Maximum atomic spin moment, density, mean nearest-neighbour distance and band gap of crystals that contain oxygen

The table below lists 7 crystals that contain oxygen. For each crystal it gives the maximum atomic spin moment, density, mean nearest-neighbour distance and band gap. All values were calculated with rMS-RPBEl in VASP 6.6.1.

<table>
<tr><th>crystal</th><th>max. spin moment of an atom (μB)</th><th>density (g/cm³)</th><th>mean nearest-neighbour distance (Å)</th><th>band gap (eV)</th></tr>
<tr><td>Ba2ScRuO6 (Fm-3m)</td><td>1.9</td><td>6.18</td><td>2.1805</td><td>0.38</td></tr>
<tr><td>Sr2ScRuO6 (Fm-3m)</td><td>2.0</td><td>5.24</td><td>2.1495</td><td>0.33</td></tr>
<tr><td>Ca2ScRuO6 (Fm-3m)</td><td>2.0</td><td>4.20</td><td>2.1258</td><td>0.27</td></tr>
<tr><td>SrVO3 (cubic perovskite)</td><td>1.0</td><td>5.29</td><td>2.1029</td><td>0.00</td></tr>
<tr><td>FeO (I4/mmm)</td><td>3.6</td><td>5.85</td><td>2.1072</td><td>0.00</td></tr>
<tr><td>TaFePb2O6 (P4/mmm)</td><td>4.0</td><td>9.45</td><td>2.1321</td><td>0.00</td></tr>
<tr><td>TaRuPb2O6 (P4/mmm)</td><td>0.8</td><td>10.00</td><td>2.1372</td><td>0.00</td></tr>
</table>

Let us start with the mean nearest-neighbour distance. Ba2ScRuO6 has the largest mean nearest-neighbour distance in the table, at 2.1805 Å. SrVO3 has the smallest, at 2.1029 Å. The band gap and the mean nearest-neighbour distance tend to move together. Where the band gap is larger, the mean nearest-neighbour distance is usually larger too. A few crystals may not follow this. Take Ca2ScRuO6 and TaRuPb2O6 as a counterexample. Their band gap values are 0.27 eV and 0.00 eV. Their mean nearest-neighbour distance values are 2.1258 Å and 2.1372 Å. So Ca2ScRuO6 has the larger band gap, but its mean nearest-neighbour distance is smaller. Follow the mean nearest-neighbour distance along Ca2ScRuO6 2.1258 Å, Sr2ScRuO6 2.1495 Å, Ba2ScRuO6 2.1805 Å. It increases each time the changing element moves one row down its group.